Table of volume per atom and minimum optical phonon frequency for crystals of two elements

Each row of the table is one of 7 crystals of two elements. The columns hold volume per atom and minimum optical phonon frequency. These were obtained from calculations with PBE in VASP.

```
crystal   structure  volume per atom (Å³)  min. optical phonon at Γ (cm⁻¹)
FeS2           Pnnm                  13.6                              201
CrRh3    Cu3Au type                  13.6                              160
NiAs2      fluorite                  16.8                              156
Nb2Mo3         C2/m                  16.6                              147
PdP2           C2/c                  17.1                              115
SiSn           Fmmm                  29.2                               51
Li3La    Cu3Au type                  27.2                              −78
```

Of all crystals in the table, FeS2 has the highest minimum optical phonon frequency, with 201 cm⁻¹. Li3La has the lowest, with −78 cm⁻¹. Sorting by minimum optical phonon frequency gives a rough picture of the volume per atom. Crystals with a higher minimum optical phonon frequency mostly have a smaller volume per atom. The tendency does not hold for every pair. For NiAs2, the minimum optical phonon frequency is higher than for Nb2Mo3 (156 cm⁻¹ and 147 cm⁻¹), but the volume per atom is larger (16.8 Å³ and 16.6 Å³). In the phonon table, a negative frequency is the convention for an imaginary one. Any imaginary frequency indicates that this form of the structure is unstable.